I calculated the density, lattice thermal conductivity at 300 K and volume per atom of 10 crystals of space group I-4m2 with PET-MAD-S 1.6+D3(BJ) in UPET, and the results are in the table below. Unlike the other columns, the mean atomic mass was not calculated but taken from the formula.

```
crystal	density (g/cm³)	lattice thermal conductivity at 300 K (W/(m K))	volume per atom (Å³)	mean atomic mass (u)
Ga3In2P5	4.5	43.11	21.998	59.4
AlB2Sb3	5.4	57.71	21.228	69.0
Ga3In2As5	5.5	17.35	24.610	81.3
B3AsN2	4.7	58.52	7.957	22.6
Al3Sb2P	3.8	29.72	25.850	59.2
Cd3Te2S	5.6	3.12	31.106	104.1
AlIn2Sb3	5.3	10.96	32.508	103.7
Ga3In2N5	6.6	78.88	12.831	50.9
Ga3In2Sb5	5.7	12.47	30.769	104.8
AlGa2Sb3	5.1	37.49	28.640	88.6
```

Looking down the columns, the crystals with the larger volume per atom usually have the lower lattice thermal conductivity at 300 K. AlGa2Sb3 and Ga3In2As5 go against this. The volume per atom of AlGa2Sb3 is larger (28.640 Å³ against 24.610 Å³), but its lattice thermal conductivity at 300 K is higher than that of Ga3In2As5 (37.49 W/(m K) against 17.35 W/(m K)). Ga3In2N5 has the highest lattice thermal conductivity at 300 K in the table, 78.88 W/(m K), and Cd3Te2S the lowest, 3.12 W/(m K).